# A computational survey of change in volume per atom, distance to the site's neighbours and maximum gap near the Fermi level in point defects in crystals that contain arsenic

This table collects r2SCAN results for the change in volume per atom, distance to the site's neighbours and maximum gap near the Fermi level of 9 point defects in crystals that contain arsenic. I performed the calculations with VASP.

| crystal | crystal structure | defect | change in volume (%) | mean distance to neighbours (Å) | max. gap near the Fermi level (eV) |
|---|---|---|---|---|---|
| Al5GaAs2P4 | Cm | Sb-doped, cell of 36 atoms | 2.08 | 2.586 | 1.74 |
| Ga2AsP | Cm | 12.5% Si | -0.24 | 2.383 | 1.09 |
| Al2In3As5 | Cm | P-doped, cell of 30 atoms | -0.70 | 2.515 | 1.01 |
| AlGaInAs3 | Imm2 | 16.7% Se | 2.91 | 2.646 | 0.66 |
| AlIn2As3 | I-4m2 | 6.67% Te | 2.66 | 2.818 | 0.65 |
| InAs | zinc blende | Mo-doped, cell of 32 atoms | -0.70 | 2.451 | 0.61 |
| Al5GaAs6 | Cm | 10% Pb | 3.30 | 2.755 | 0.59 |
| ZnGeAs2 | I-42d | 25% Cu | -1.55 | 2.358 | 0.48 |
| AlGa3Sb2As2 | Pmm2 | 12.5% Ge | 0.09 | 2.451 | 0.43 |

The change in volume per atom ranges from -1.55 % for ZnGeAs2 with 25% Cu to 3.30 % for Al5GaAs6 with 10% Pb. I observe a tendency for the change in volume per atom to increase along with the distance to the site's neighbours, with some exceptions. An exception is found for P-doped Al2In3As5 and Ga2AsP with 12.5% Si: the distance to the site's neighbours of P-doped Al2In3As5 is larger (2.515 Å against 2.383 Å), yet its change in volume per atom is smaller (-0.70 % against -0.24 %). The mean change in volume per atom is 1.72 % for the 6 crystals that contain aluminium and -0.83 % for those that do not.